**Calculated surface energy and mean nearest-neighbour distance for films that contain oxygen**

This entry records surface energy and mean nearest-neighbour distance of 12 films that contain oxygen. The values were calculated with rigid-ion Morse, using LAMMPS 22 Jul 2025.

| crystal | crystal structure | film | surface energy (J/m²) | mean nearest-neighbour distance (Å) |
|---|---|---|---|---|
| ZnSn2O5(001) | Cmcm | 15.6 Å | 1.998 | 1.9652 |
| ZrO2(100) | P4_2/mnm | 9.7 Å | 2.515 | 2.0693 |
| SrMgO2(001) | Pnma | 11.4 Å | 1.153 | 2.0973 |
| TiGeO4(100) | Imm2 | 3.7 Å | 0.721 | 1.7287 |
| Mg2ZnO3(10-10) | P-3m1 | 5.1 Å | 2.284 | 1.9277 |
| GeO2(001) | I4_1/amd | 6.8 Å | 1.635 | 1.8560 |
| MgZnO2(010) | Cm | 4.9 Å | 1.276 | 1.9332 |
| SiGeO4(001) | P2_1/c | 4.7 Å | 1.692 | 1.6082 |
| SrO(001) | rock salt | 7.8 Å | 0.590 | 2.5727 |
| ZnSnO3(100) | C2/m | 18.9 Å | 1.030 | 1.9621 |
| Cu2O(111) | Pn-3m | 9.7 Å | 0.720 | 1.8465 |
| Li2O(010) | Pnma | 7.7 Å | 0.987 | 1.9430 |

Sorting by mean nearest-neighbour distance gave no clear order in surface energy. The mean nearest-neighbour distance was almost equal for Mg2ZnO3(10-10) and Li2O(010), at 1.9277 Å and 1.9430 Å, while the surface energy differed clearly, at 2.284 J/m² and 0.987 J/m².